Below are maximum gap near the Fermi level, distance to the site's neighbours and change in volume per atom of 16 calcium-doped crystals. All values were calculated with r2SCAN in the unnamed code.

```
crystal    crystal structure                      defect  max. gap near the Fermi level (eV)  mean distance to neighbours (Å)  change in volume (%)
MgO2                    Pa-3  Ca-doped, cell of 48 atoms                                 4.6                             2.28                 2.262
ScTaO4                  P2/c  Ca-doped, cell of 24 atoms                                 4.5                             2.29                 3.248
BaY2O4                spinel  Ca-doped, cell of 56 atoms                                 4.0                             2.32                -1.304
SrSiO3      cubic perovskite  Ca-doped, cell of 40 atoms                                 3.9                             2.55                -0.857
YNbO4                   P2/c  Ca-doped, cell of 24 atoms                                 3.9                             2.43                 0.976
LiNbO3                   R3c  Ca-doped, cell of 40 atoms                                 3.5                             2.36                 3.254
KSbO3                    R-3  Ca-doped, cell of 40 atoms                                 3.3                             2.58                -0.989
MgTe                     R3m  Ca-doped, cell of 42 atoms                                 3.1                             3.02                 1.338
BaTiO3                   R3m  Ca-doped, cell of 45 atoms                                 2.8                             2.80                -1.310
LiO                 P6_3/mmc  Ca-doped, cell of 72 atoms                                 2.2                             2.25                 3.442
GaP              zinc blende  Ca-doped, cell of 32 atoms                                 1.8                             2.69                 3.119
ZnTe                wurtzite  Ca-doped, cell of 36 atoms                                 1.8                             2.97                 2.688
CdS              zinc blende  Ca-doped, cell of 32 atoms                                 1.7                             2.69                 1.278
MgSnAsP           I2_12_12_1  Ca-doped, cell of 40 atoms                                 1.4                             2.79                 1.506
Na2Ge3P3                C2/m  Ca-doped, cell of 32 atoms                                 1.2                             3.35                -0.335
Cu2ZnSnS4              I-42m  Ca-doped, cell of 32 atoms                                 0.5                             2.63                 1.469
```

The distance to the site's neighbours and the maximum gap near the Fermi level tend to move in opposite directions: a larger distance to the site's neighbours mostly comes with a smaller maximum gap near the Fermi level. Compare Ca-doped MgTe and Ca-doped Cu2ZnSnS4: the distance to the site's neighbours is larger for Ca-doped MgTe (3.02 Å, against 2.63 Å), but the maximum gap near the Fermi level is larger (3.1 eV, against 0.5 eV). Averaged over the 9 crystals that contain oxygen, the distance to the site's neighbours is 2.43 Å. The remaining crystals average 2.88 Å.